## Calculated ionisation energy and minimum direct gap of films that contain silicon

For 8 films that contain silicon, the table gives the ionisation energy and minimum direct gap as calculated with PBEsol in VASP. The crystal structures had been relaxed with PBE beforehand.

```
crystal       crystal structure                    film  ionisation energy (eV)  minimum direct gap (eV)
Si7Ge(010)                 Cmm2        14.2 Å, H-capped                     4.4                    0.602
SiC(110)            zinc blende         6.2 Å, H-capped                     5.1                    2.342
SiGe(11-20)                R-3m         9.9 Å, H-capped                     4.5                    0.871
SiO2(010)                Pna2_1                  10.7 Å                     8.1                    3.616
SiGe5(11-20)               P3m1         6.0 Å, H-capped                     4.6                    1.433
SnSiO4(010)                   –  10 Å, O at the surface                     7.1                    1.245
Si3Ge(001)                 Cmcm         7.8 Å, H-capped                     4.7                    1.139
Si2N2O(010)              Cmc2_1                   5.5 Å                     6.4                    2.666
```

The ionisation energy and the minimum direct gap tend to rise together. Compare SnSiO4(010) with SiC(110): the ionisation energy is 7.1 eV and 5.1 eV, so SnSiO4(010) has the higher ionisation energy. The minimum direct gap of SnSiO4(010) (1.245 eV) is nevertheless smaller than that of SiC(110) (2.342 eV).